**Calculated density and mean nearest-neighbour distance of crystals of space group P-6m2**

This table holds density and mean nearest-neighbour distance for 11 crystals of space group P-6m2. The calculations used MACE-MPA-0 as implemented in MACE. The column with mean atomic mass needs no calculation. The formula fixes it.

| crystal | density (g/cm³) | mean nearest-neighbour distance (Å) | mean atomic mass (u) |
|---|---|---|---|
| MgBe3 | 1.89 | 2.33 | 12.84 |
| Al4AsPO3 | 3.34 | 2.21 | 29.09 |
| Sc2ZnSnO6 | 4.91 | 2.04 | 37.00 |
| Mn3Fe3Sn2 | 8.23 | 2.54 | 71.22 |
| Mn6NiIr | 10.44 | 2.50 | 72.57 |
| Co6RuW | 11.46 | 2.51 | 79.81 |
| CoNiRu2 | 10.61 | 2.56 | 79.94 |
| Pd4SiGe | 9.80 | 2.57 | 87.73 |
| Pd3Pt | 13.67 | 2.79 | 128.59 |
| Co3Pt2Re3 | 17.29 | 2.62 | 140.70 |
| PtRu | 16.63 | 2.69 | 148.07 |

Across the table, the mean nearest-neighbour distance ranges from 2.04 Å for Sc2ZnSnO6 to 2.79 Å for Pd3Pt. In most cases, the crystal with the larger mean nearest-neighbour distance also has the higher mean atomic mass. Compare MgBe3 and Sc2ZnSnO6. MgBe3 has a larger mean nearest-neighbour distance (2.33 Å, against 2.04 Å for Sc2ZnSnO6), but a lower mean atomic mass (12.84 u, against 37.00 u).